### Calculated net spin moments per atom for crystals that contain phosphorus

The table lists the net spin moments per atom of 9 crystals that contain phosphorus, calculated with PBEsol in VASP. Prior to these calculations, each structure was relaxed using PBE. Mean atomic masses come from the chemical formulas, not from the calculations.

| crystal | mean atomic mass (u) | net moment per atom (μB) |
|---|---|---|
| MgVPCl (P4/mmm) | 35.4 | 0.000 |
| Mn3CoNi2P3 (Amm2) | 48.2 | 0.851 |
| Fe3CoNi2P3 (Amm2) | 48.5 | 0.516 |
| Mn3Ni3AsP2 (P-6) | 53.1 | 0.799 |
| Mn2PBr (Cm) | 55.2 | 0.000 |
| Co2NiRhP2 (P-62m) | 56.9 | 0.125 |
| CsMn2P2 (I4/mmm) | 60.9 | 0.730 |
| CrFePd2P2 (P-62m) | 63.8 | 0.829 |
| CrFePt2P2 (P-62m) | 93.3 | 0.779 |

Within this set, mean atomic mass and net spin moment per atom appear unrelated.

As with all such calculations, it remains open whether all of these crystals can be made. Several exist only on paper.